# Change in volume per atom and distance to the site's neighbours of point defects in crystals that contain gallium, a worked exercise

We begin with a table of 19 point defects in crystals that contain gallium, giving the change in volume per atom and distance to the site's neighbours of each as calculated with PET-OMat-S+D3(BJ) in the program UPET.

```
crystal      crystal structure                                                             defect  change in volume (%)  mean distance to neighbours (Å)
GaIn3Te2Se2               P3m1                                                           16.7% Hg                 -1.13                            2.813
Ga8Se7S                   P3m1                                                           4.76% As                 -0.25                            2.418
ScAlGa2O6                   R3                                                            8.33% N                  1.32                            2.038
Ga5BAs6                   P3m1                                         Be-doped, cell of 48 atoms                  0.55                            2.191
GaSe                       R3m                 3.85% Br, −1.5% biaxial strain in the (0001) plane                  0.37                            2.639
AlGaO3                     R-3                                                            8.33% N                  1.29                            1.998
GaAl3N4                  P-43m                                         Pb-doped, cell of 32 atoms                  3.23                            2.158
Ga3In2As5                  R3m                                         Zn-doped, cell of 30 atoms                 -2.05                            2.432
Ga4TeSe2S                  R3m                                         Cl-doped, cell of 32 atoms                  1.62                            2.604
GaInSe2                  P-3m1                                         Pb-doped, cell of 32 atoms                  0.75                            2.746
Ga4Te2SeS                 P3m1                                                           12.5% Si                 -1.28                            2.565
GaIn2N3                     Cm                                                             25% Pb                  4.38                            2.247
ScAl2GaN4                   Pm  Hf-doped, +3% biaxial strain in the (010) plane, cell of 32 atoms                  0.11                            2.053
Al5GaN6                     R3                                         Ge-doped, cell of 48 atoms                 -0.38                            1.887
GaGeTe                    R-3m                                                           12.5% As                 -2.46                            2.461
Ga3InTeSe3                P3m1                                          S-doped, cell of 32 atoms                 -0.72                            2.426
GaN                   wurtzite                                                           4.17% Re                  0.82                            2.000
GaAlN2                    P3m1                                                           16.7% Zn                  1.20                            2.001
GaInTeSe                 P-6m2                                                           12.5% Bi                  1.56                            2.866
```

The distance to the site's neighbours is largest for GaInTeSe with 12.5% Bi (2.866 Å) and smallest for Ge-doped Al5GaN6 (1.887 Å). In this table there is no clear relation between the change in volume per atom and the distance to the site's neighbours. Splitting the table, the mean distance to the site's neighbours is 2.635 Å for the 8 crystals that contain selenium and 2.133 Å for the remaining ones.